**Calculated maximum zone-centre phonon frequency without LO shift, elastic constant C33 and bulk modulus of crystals that contain cobalt**

The following table reports calculated maximum zone-centre phonon frequency without LO shift, elastic constant C33 and bulk modulus for 12 crystals that contain cobalt. The calculations were made with PBEsol, and VASP 6.6.1 was used throughout.

```
crystal            max. phonon at Γ, no LO shift (cm⁻¹)  C33 (GPa)  bulk modulus (GPa)
CoAuSn2 (P-3m1)                                  230.14        228              120.24
CoPt (WC type)                                   257.75        425              255.71
Co3Ni (P4/mmm)                                   260.01        327              238.13
Co2AgMo (P4/mmm)                                 264.59        295              236.88
CoNiRu (P3m1)                                    275.38        460              255.54
Co2Ir (CdI2 type)                                297.92        463              266.92
Mn2CoNi (P4/mmm)                                 299.34        262              183.96
CaCo2Ge2 (I4/mmm)                                307.65        163              108.69
NbAlCo2 (P4/mmm)                                 350.70        318              210.86
TaAlCoRu (P4mm)                                  374.38        393              225.40
Al5Co (R-3c)                                     404.92        154              112.10
Co3IrSi4 (R3)                                    436.20        427              248.38
```

The highest elastic constant C33 in the table belongs to Co2Ir (463 GPa). The lowest is that of Al5Co (154 GPa). In general, a higher elastic constant C33 is accompanied by a higher bulk modulus, though the relation is not strict. An exception is found in CoNiRu and CoPt. The elastic constant C33 of CoNiRu is higher (460 GPa against 425 GPa), but its bulk modulus, at 255.54 GPa, is lower than that of CoPt, at 255.71 GPa.